Table of formation energy, volume per atom and lattice parameter c for crystals of space group P4/mcc that contain arsenic

For 9 crystals of space group P4/mcc that contain arsenic, we calculated the formation energy, volume per atom and lattice parameter c with PBE in VASP, and the results are listed in the table. Do not confuse the mean atomic mass with the calculated values. It is taken from the formula.

```
crystal  mean atomic mass (u)  formation energy (eV/atom)  volume per atom (Å³)  c (Å)
Zr4CoAs                  83.1                      -0.566                 19.35   5.52
Er4NiAs                 133.8                      -0.558                 23.97   6.14
Hf4NiAs                 141.3                      -0.551                 18.69   5.35
Er4CoAs                 133.8                      -0.509                 23.81   6.08
Zr4MnAs                  82.5                      -0.444                 19.79   5.62
Hf4MnAs                 140.6                      -0.422                 19.34   5.71
Ho4FeAs                 131.7                      -0.410                 24.32   6.14
Ti4MnAs                  53.6                      -0.373                 16.15   5.43
MnMo4As                  85.6                       0.080                 14.99   5.13
```

In most cases, going to a crystal with a larger volume per atom also brings a larger lattice parameter c. Zr4CoAs and Hf4MnAs run against this: Zr4CoAs has the larger volume per atom (19.35 Å³ against 19.34 Å³), yet its lattice parameter c is smaller (5.52 Å against 5.71 Å). The mean lattice parameter c is 5.47 Å for the 4 crystals that contain manganese and 5.85 Å for all the others.